# Crystals of space group P2_13 compared by maximum zone-centre phonon frequency without LO shift, Grüneisen parameter and volume per atom

The table lists the maximum zone-centre phonon frequency without LO shift, Grüneisen parameter and volume per atom of 7 crystals of space group P2_13, calculated with PBEsol in VASP.

```
crystal	max. phonon at Γ, no LO shift (cm⁻¹)	Grüneisen parameter at 300 K	volume per atom (Å³)
HfSO	606	1.018	14.866
TiSO	572	1.139	12.930
OsSi	478	1.149	13.388
IrSbS	356	1.449	18.231
GaRh	262	2.006	13.868
IrSbSe	237	1.470	19.726
IrSbTe	206	1.486	21.876
```

As a rule, a higher maximum zone-centre phonon frequency without LO shift goes with a smaller Grüneisen parameter, though not in every case. The tendency does not hold for GaRh and IrSbSe. The maximum zone-centre phonon frequency without LO shift of GaRh, 262 cm⁻¹, is higher than that of IrSbSe, 237 cm⁻¹, but its Grüneisen parameter, 2.006, is larger than the 1.470 of IrSbSe.

Among the 3 crystals that contain sulfur, the Grüneisen parameter averages 1.202, and among the others it averages 1.528. Of the crystals listed, GaRh has the largest Grüneisen parameter, 2.006, and HfSO has the smallest, 1.018.